# A table of films that contain magnesium with their electron affinity, ionisation energy and minimum direct gap

The table lists 9 films that contain magnesium with their electron affinity, ionisation energy and minimum direct gap, calculated with PBEsol in GPAW. Before these calculations, the crystal structures had been relaxed with r2SCAN.

```
crystal           crystal structure                    film  electron affinity (eV)  ionisation energy (eV)  minimum direct gap (eV)
MgTe(110)                 rock salt                   8.4 Å                   4.081                    4.96                     0.92
MgCdHgTe3(010)                 Imm2                   9.2 Å                   3.995                    5.31                     1.32
Mg5Te3Se2(100)                 C2/m                   9.2 Å                   3.800                    5.27                     1.53
MgCd5SeS5(10-10)               P31m                  18.6 Å                   4.574                    6.12                     1.55
MgZnO2(11-20)                  P3m1                   9.8 Å                   3.707                    5.73                     2.03
Mg4Se3S(11-20)                P-6m2                   4.5 Å                   3.442                    6.08                     2.64
Mg2TeSe(11-20)                    –  8 Å, Te at the surface                   3.413                    6.07                     2.66
MgSe(11-20)                       –  8 Å, Se at the surface                   3.448                    6.29                     2.84
MgSiO3(001)                    C2/c                   4.9 Å                   2.420                    5.71                     3.32
```

The electron affinity and the minimum direct gap tend to move in opposite directions: a larger electron affinity usually means a smaller minimum direct gap. For MgCd5SeS5(10-10) and MgCdHgTe3(010), the electron affinity is 4.574 eV and 3.995 eV, and the minimum direct gap is 1.55 eV and 1.32 eV. Here the crystal with the larger electron affinity has the larger minimum direct gap, against the tendency.

A mean minimum direct gap of 1.61 eV holds for the 4 crystals that contain tellurium, against 2.48 eV for the rest. The minimum direct gap ranges from 0.92 eV for MgTe(110) to 3.32 eV for MgSiO3(001).